The table below gives the mean nearest-neighbour distance and maximum atomic spin moment of 10 crystals that contain gold. All values were calculated with r2SCAN in the unnamed code.

\begin{tabular}{lrrr}
\hline
crystal & structure & mean nearest-neighbour distance (Å) & max. spin moment of an atom (μB) \\
\hline
GdAl7Au3 & R-3c & 2.64 & 7.1 \\
Fe3Ni8Au & Pmmm & 2.48 & 3.2 \\
In4Co7Au & P2/m & 2.58 & 2.2 \\
VAu3 & P4/mmm & 2.81 & 2.1 \\
Co2Cu2AgAuSn2 & Pmmm & 2.65 & 1.8 \\
NiAuF6 & R-3 & 1.94 & 1.8 \\
Th2Co3Au & P-6m2 & 2.64 & 1.7 \\
NiAuF6 & P-3 & 1.94 & 1.6 \\
ThCoAu & P6\_3/mmc & 2.75 & 1.6 \\
NiAuO2 & R-3m & 1.98 & 1.1 \\
\hline
\end{tabular}

For this set of crystals, the maximum atomic spin moment and the mean nearest-neighbour distance appear to vary independently of each other. The largest maximum atomic spin moment in the table belongs to GdAl7Au3, at 7.1 μB. The smallest belongs to NiAuO2, at 1.1 μB.